This table collects volume per atom, density and minimum direct gap for 11 crystals of space group I-4m2, each calculated with r2SCAN+rVV10 in VASP.

| crystal | volume per atom (Å³) | density (g/cm³) | minimum direct gap (eV) |
|---|---|---|---|
| Si2CO2 | 10.5 | 3.18 | 3.28 |
| Ti2CO2 | 12.4 | 3.74 | 1.16 |
| Mg4CdO5 | 12.6 | 3.83 | 2.32 |
| Ga3AsP2 | 20.9 | 4.59 | 1.73 |
| ZrTiGe2O8 | 11.2 | 5.09 | 3.37 |
| MgCd2Te3 | 34.3 | 5.10 | 1.70 |
| Ge2CO2 | 11.8 | 5.32 | 1.87 |
| Ga3SbAs2 | 24.5 | 5.44 | 0.47 |
| ZnCd2Te3 | 32.5 | 5.74 | 1.28 |
| Cd2HgTe3 | 34.8 | 6.42 | 0.55 |
| Sn2CO2 | 14.2 | 6.59 | 0.57 |

At the top of the range in volume per atom stands Cd2HgTe3 with 34.8 Å³. At the bottom stands Si2CO2 with 10.5 Å³. As a rule, the entries with a larger minimum direct gap are those with a smaller volume per atom. Compare Ga3AsP2 with Ti2CO2. Ga3AsP2 has the larger minimum direct gap, 1.73 eV against 1.16 eV, and still its volume per atom of 20.9 Å³ is larger than the 12.4 Å³ of Ti2CO2. Ga3AsP2 and MgCd2Te3 have nearly the same minimum direct gap, 1.73 eV and 1.70 eV, but clearly different volumes per atom, 20.9 Å³ and 34.3 Å³. The volume per atom increases step by step along Si2CO2 10.5 Å³, Ge2CO2 11.8 Å³, Sn2CO2 14.2 Å³, in which a single element moves down its group.